# Tabulated surface energy and band gap for films with (010) faces that contain arsenic

The table that follows gives calculated values of surface energy and band gap for 13 films with (010) faces that contain arsenic. All calculations were run in VASP 6.6.1 with PBE.

<table>
<tr><th>crystal</th><th>crystal structure</th><th>film</th><th>surface energy (J/m²)</th><th>band gap (eV)</th></tr>
<tr><td>Al6As5P(010)</td><td>Cm</td><td>18.1 Å</td><td>0.721</td><td>0.995</td></tr>
<tr><td>Al2GaSbAs2(010)</td><td>Cm</td><td>4.2 Å</td><td>0.464</td><td>1.705</td></tr>
<tr><td>AlGa2SbAs2(010)</td><td>Cm</td><td>4.2 Å</td><td>0.435</td><td>1.451</td></tr>
<tr><td>Al2GaAsP2(010)</td><td>Imm2</td><td>11.8 Å</td><td>0.913</td><td>1.064</td></tr>
<tr><td>NbVAs4(010)</td><td>Cm</td><td>8.4 Å</td><td>1.462</td><td>0.000</td></tr>
<tr><td>CoAgAs4(010)</td><td>P2_1/c</td><td>6.0 Å</td><td>0.436</td><td>0.000</td></tr>
<tr><td>Al4AsP3(010)</td><td>Cm</td><td>9.8 Å</td><td>0.837</td><td>0.974</td></tr>
<tr><td>NbAs2(010)</td><td>C2/m</td><td>6.8 Å</td><td>1.503</td><td>0.000</td></tr>
<tr><td>AlGaIn2As4(010)</td><td>Cm</td><td>4.2 Å</td><td>0.413</td><td>1.665</td></tr>
<tr><td>GaInAsP(010)</td><td>Cm</td><td>8.2 Å</td><td>0.420</td><td>1.296</td></tr>
<tr><td>Nb2AsP(010)</td><td>Imm2</td><td>8.6 Å</td><td>2.472</td><td>0.000</td></tr>
<tr><td>Al4As3P(010)</td><td>Cm</td><td>8.0 Å</td><td>0.731</td><td>1.214</td></tr>
<tr><td>AlGa4As5(010)</td><td>Cm</td><td>8.2 Å</td><td>0.584</td><td>1.097</td></tr>
</table>

The highest surface energy in the table, 2.472 J/m², belongs to Nb2AsP(010), whereas AlGaIn2As4(010) has the lowest, 0.413 J/m². Broadly speaking, surface energy and band gap move in opposite directions: the crystals whose surface energy is higher mostly show a smaller band gap.

A comparison of Al2GaAsP2(010) with CoAgAs4(010) runs the other way. With 0.913 J/m² against 0.436 J/m², the surface energy of Al2GaAsP2(010) is higher, while its band gap, 1.064 eV against 0.000 eV, is larger. Another departure concerns Al2GaSbAs2(010), whose surface energy of 0.464 J/m² is higher than the 0.420 J/m² of GaInAsP(010). Even so, the band gap of Al2GaSbAs2(010) (1.705 eV) is larger than that of GaInAsP(010) (1.296 eV). Splitting the table, one finds a mean surface energy of 1.812 J/m² among the 3 crystals that contain niobium and of 0.595 J/m² among the others.